# Calculated Young's modulus, bulk modulus and volume per atom of crystals of space group P3m1

This table lists the Young's modulus, bulk modulus and volume per atom of 16 crystals of space group P3m1, which I calculated with MACE-MPA-0 in MACE. The mean atomic mass is not a result of the calculations. It follows directly from each formula.

| crystal | Young's modulus (GPa) | bulk modulus (GPa) | mean atomic mass (u) | volume per atom (Å³) |
|---|---|---|---|---|
| TaNbN | 167.90 | 268.4 | 96 | 13.4 |
| TiNbN2 | 155.11 | 223.9 | 42 | 12.4 |
| AlNiRu | 227.04 | 200.7 | 62 | 12.9 |
| Zr3Ta3Al2C4 | 283.86 | 192.2 | 77 | 14.4 |
| TaGeC2 | 165.24 | 170.6 | 69 | 13.1 |
| ZrTaC | 132.88 | 158.0 | 95 | 15.1 |
| TiTaCo | 86.32 | 150.0 | 96 | 14.7 |
| Ta4SnPbC4 | 64.88 | 119.9 | 110 | 16.7 |
| InCoNi | 90.69 | 111.7 | 77 | 14.8 |
| InB5Sb4P2 | 111.91 | 110.0 | 60 | 18.6 |
| Mg3Zn3Cd2O8 | 90.89 | 104.7 | 39 | 13.4 |
| In3CoCu | 99.38 | 86.8 | 93 | 18.6 |
| Al2Ga4As5N | 73.13 | 73.9 | 60 | 21.6 |
| In3SbAsP | 50.13 | 49.3 | 95 | 30.6 |
| AlIn2Bi3 | 30.15 | 33.5 | 147 | 37.2 |
| SrCa3Mg8 | 43.38 | 28.7 | 34 | 29.1 |

- I find the largest volume per atom for AlIn2Bi3 (37.2 Å³) and the smallest volume per atom for TiNbN2 (12.4 Å³).
- Crystals with a larger volume per atom mostly have a lower bulk modulus.
- ZrTaC has a larger volume per atom than Mg3Zn3Cd2O8 (15.1 Å³ against 13.4 Å³), yet its bulk modulus is higher (158.0 GPa against 104.7 GPa).
- Averaged over the 5 crystals that contain indium, the volume per atom is 24.0 Å³. For the rest it is 16.1 Å³.